## Calculated net spin moment per atom and density of states near the Fermi level for films with (100) faces

For each of 10 films with (100) faces, the table gives the net spin moment per atom and density of states near the Fermi level as calculated with r2SCAN in VASP 6.6.1. The geometries come from a prior relaxation carried out with PBEsol.

```
crystal            crystal structure                     film  net moment per atom (μB)  DOS within 0.2 eV of the Fermi level (states/eV per atom)
Co5Ru(100)                      C2/m                    6.1 Å                     1.675                                                       1.04
LiMnAs(100)                   P4/nmm                    7.6 Å                     1.155                                                       0.61
MgMnGe(100)                        –   8 Å, Mg at the surface                     1.104                                                       0.62
Fe3NiP2(100)                  Pmn2_1                    7.0 Å                     1.096                                                       0.57
MnAlGe(100)                   P4/nmm                    5.8 Å                     1.045                                                       0.48
Nd2CuO4(100)                  I4/mmm                    3.9 Å                     0.904                                                       0.55
CoCu(100)                       C2/m                    4.0 Å                     0.866                                                       0.78
VAl3(100)                     I4/mmm                    7.5 Å                     0.208                                                       0.46
Hf3TiTa2Si4(100)                   –  14 Å, Ti at the surface                     0.148                                                       0.53
Ti3Nb3Se2O10(100)                  –  10 Å, Se at the surface                     0.138                                                       0.36
```

At the top of the density of states near the Fermi level range is Co5Ru(100) with 1.04 states/eV per atom, and at the bottom is Ti3Nb3Se2O10(100) with 0.36 states/eV per atom. The density of states near the Fermi level and the net spin moment per atom tend to move together in this set: crystals with a higher density of states near the Fermi level usually have a larger net spin moment per atom. Against this trend, CoCu(100) has a net spin moment per atom of 0.866 μB, which is smaller than the 1.096 μB of Fe3NiP2(100), although its density of states near the Fermi level of 0.78 states/eV per atom is higher than the 0.57 states/eV per atom of Fe3NiP2(100).